For 14 films with (110) faces, we calculated the net spin moment per atom and density of states near the Fermi level with PBE as implemented in Quantum ESPRESSO 7.5.

| crystal | crystal structure | film | net moment per atom (μB) | DOS within 0.2 eV of the Fermi level (states/eV per atom) |
|---|---|---|---|---|
| VAlCoCu(110) | P4mm | 5.9 Å | 0.00 | 0.91 |
| Ti5Al3Si2(110) | – | 10 Å, Si at the surface | 0.01 | 0.84 |
| Al2CoRh(110) | P4/mmm | 6.2 Å | 0.09 | 0.59 |
| NiCu(110) | CsCl type | 8.0 Å | 0.16 | 1.40 |
| ZrTiCu2(110) | P4/mmm | 6.7 Å | 0.23 | 1.34 |
| Al5Fe2Ni7(110) | – | 14 Å, Fe at the surface | 0.53 | 0.65 |
| AlFe(110) | CsCl type | 10.2 Å | 0.69 | 1.00 |
| Fe3C2(110) | I4/mmm | 6.0 Å | 0.76 | 0.71 |
| MnNi2Ge(110) | Heusler | 8.2 Å | 1.09 | 0.66 |
| FeNiPt2(110) | P4/mmm | 3.8 Å | 1.26 | 1.31 |
| FeNi2(110) | I4/mmm | 5.3 Å | 1.41 | 1.19 |
| CrFeCoSi(110) | F-43m | 4.0 Å | 1.52 | 1.07 |
| Fe2NiPt(110) | Pmmm | 8.6 Å | 1.72 | 0.89 |
| Fe3Co2Pt(110) | P4/mmm | 7.8 Å | 2.10 | 0.87 |

Of all crystals listed, NiCu(110) has the highest density of states near the Fermi level (1.40 states/eV per atom), while Al2CoRh(110) has the lowest density of states near the Fermi level (0.59 states/eV per atom). For these crystals, knowing the density of states near the Fermi level says little about the net spin moment per atom. Separating the 3 crystals that contain copper from the rest gives mean density of states near the Fermi level values of 1.22 states/eV per atom and 0.89 states/eV per atom, respectively.